### Crystals of space group P-6m2: formation energy, volume per atom and density of states near the Fermi level

The formation energy, volume per atom and density of states near the Fermi level of 19 crystals of space group P-6m2 are collected here. Each value is the result of a calculation with PBE in VASP 6.6.1.

```
crystal,formation energy (eV/atom),volume per atom (Å³),DOS within 0.2 eV of the Fermi level (states/eV per atom)
GaCo4Bi,0.29,13.7,1.620
VTl2CS,0.29,20.5,0.538
Cr3In2Fe3,0.28,14.2,0.726
Co2NiPd,0.09,12.2,1.086
InCuSn2,0.05,24.5,0.477
In2NiCu2Au,0.03,16.6,0.328
Al3Cu3Ag2,0.03,15.8,0.259
Al2AgPdSn2,-0.08,20.9,0.337
Al3Cu3Ru2,-0.14,14.6,0.453
BaNaZn2Ge2,-0.25,24.2,0.464
La2Y2Si3,-0.38,31.5,1.070
SrSnP,-0.50,28.5,0.444
Ta4AlGeC2,-0.52,14.4,0.390
Sr2Ag2PbAs,-0.54,28.7,0.421
ScAl2P3,-0.68,17.1,0.185
Ta2AsP,-0.74,16.8,0.164
TaInS2,-0.87,21.5,0.374
TaNb4CN4,-1.00,11.0,0.302
Rb4CuAsBr3,-1.16,43.8,0.256
```

- Where the density of states near the Fermi level is higher, the formation energy is mostly higher too.
- Compare Sr2Ag2PbAs with Al3Cu3Ag2. With 0.421 states/eV per atom against 0.259 states/eV per atom, Sr2Ag2PbAs has the higher density of states near the Fermi level. Its formation energy, however, is lower, at -0.54 eV/atom against 0.03 eV/atom.
- The tendency also fails for SrSnP and In2NiCu2Au. With 0.444 states/eV per atom against 0.328 states/eV per atom, SrSnP has the higher density of states near the Fermi level, but its formation energy is lower: -0.50 eV/atom compared with 0.03 eV/atom for In2NiCu2Au.
- The density of states near the Fermi level of Al3Cu3Ag2 is 0.259 states/eV per atom, close to the 0.256 states/eV per atom of Rb4CuAsBr3. The formation energy, however, is 0.03 eV/atom for Al3Cu3Ag2 and -1.16 eV/atom for Rb4CuAsBr3.